## Point defects in crystals that contain selenium, calculated distance to the site's neighbours and density of states near the Fermi level

The table lists the distance to the site's neighbours and density of states near the Fermi level of 15 point defects in crystals that contain selenium, calculated with PBEsol in Quantum ESPRESSO.

```
crystal	crystal structure	defect	mean distance to neighbours (Å)	DOS within 0.4 eV of the Fermi level (states/eV per atom)
KNi2Se2	I4/mmm	Rb-doped, cell of 25 atoms	3.6206	1.051
NbSeS	–	25% P, sheet	2.4451	0.751
PdSe2	Pa-3	Br-doped, cell of 24 atoms	2.7407	0.537
Ni4As3Se5	R3	Pd-doped, cell of 24 atoms	2.5056	0.529
InMo6Se8	R-3	B-doped, cell of 30 atoms	2.1041	0.520
VAgSeO	Pmm2	25% N	1.8238	0.487
NbSe2	–	12.5% P, sheet	2.4124	0.485
NbMoSe4	–	25% Ga, sheet	2.6073	0.476
In2TeSe	R-3m	14.3% P	2.7793	0.426
Cu3AsSe4	I-42m	Zn-doped, cell of 32 atoms	2.4371	0.388
ZrTiSeC	R3m	P-doped, cell of 28 atoms	2.6348	0.363
HfSnSe4	–	25% In, sheet	2.7584	0.318
PtTeSe	P2_1/m	25% P	2.4169	0.277
TiSe2	–	8.33% Sb, sheet	2.7315	0.268
Cd3Se2S	P-3m1	Sb-doped, cell of 24 atoms	2.8670	0.258
```

At 1.051 states/eV per atom, the density of states near the Fermi level of Rb-doped KNi2Se2 is the highest in the set. That of Sb-doped Cd3Se2S, 0.258 states/eV per atom, is the lowest. Sorting by the distance to the site's neighbours does not bring the density of states near the Fermi level into any recognizable order. NbSeS with 25% P and PtTeSe with 25% P match closely in distance to the site's neighbours (2.4451 Å, 2.4169 Å) but not in density of states near the Fermi level (0.751 states/eV per atom, 0.277 states/eV per atom).